We start from a table of 13 crystals that contain caesium. The columns give the band gaps, which were obtained from HSE06 calculations run in VASP 6.6.1. Keep in mind that the geometries come from an earlier relaxation with LDA. The mean atomic mass needs no calculation of the electronic structure. The formula is enough to give it.

| crystal | structure | mean atomic mass (u) | band gap (eV) |
|---|---|---|---|
| Cs2NaAlF6 | Fm-3m | 43 | 9.752 |
| Cs2NaScF6 | Fm-3m | 45 | 9.600 |
| Cs2NaBiF6 | Fm-3m | 61 | 6.439 |
| Cs2YAgF6 | Fm-3m | 58 | 5.275 |
| Cs2NaFeF6 | Fm-3m | 46 | 5.157 |
| Cs2Rb2WSeO6 | P3 | 66 | 3.632 |
| CsBr2F | P4/mmm | 78 | 3.121 |
| Cs2Tl2Br3F3 | R3m | 97 | 2.854 |
| Cs2Te | antifluorite | 131 | 2.765 |
| Cs2Pb2Br3Cl3 | Cm | 103 | 2.252 |
| Cs2Ge2Br3Cl3 | Cm | 76 | 0.725 |
| Cs2LiSbCl6 | P4/mmm | 61 | 0.614 |
| Cs2Sn2Br3Cl3 | Cm | 85 | 0.377 |

Comparing the columns, crystals with a higher mean atomic mass mostly have a smaller band gap. An exception appears with Cs2Tl2Br3F3 and Cs2LiSbCl6. Although Cs2Tl2Br3F3 has the higher mean atomic mass (97 u against 61 u), its band gap of 2.854 eV is larger than the 0.614 eV of Cs2LiSbCl6. The 4 crystals that contain sodium have a mean band gap of 7.737 eV. For the others, the mean is 2.402 eV.